**Computed minimum optical phonon frequency and mean nearest-neighbour distance for crystals that contain zirconium**

Calculations with PBE, run in VASP 6.6.1, supply the minimum optical phonon frequency and mean nearest-neighbour distance of the 8 crystals that contain zirconium in the table.

```
crystal,min. optical phonon at Γ (cm⁻¹),mean nearest-neighbour distance (Å)
Zr3TiN4 (P4/mmm),137.1,2.2083
ZrGeN2 (R-3m),-159.6,2.3014
Zr4CuHg (P4/mmm),60.0,3.0014
ZrHfSi2O8 (C222),105.1,1.8443
ZrHfN2 (C2/m),117.7,2.2650
ZrGeO4 (P4/mmm),-532.7,2.1494
Ca2ZrHfO6 (Fm-3m),-228.8,2.2244
BaCaZr2O6 (P4/mmm),-141.1,2.2505
```

Zr4CuHg has the largest mean nearest-neighbour distance in the table, 3.0014 Å, and ZrHfSi2O8 the smallest, 1.8443 Å. The mean nearest-neighbour distance varies from crystal to crystal without any evident link to the minimum optical phonon frequency.

We report imaginary phonon frequencies with a minus sign. A negative entry thus signals that the structure, as given, is not stable. These calculations leave open whether every crystal listed here can be made. Some exist only on paper.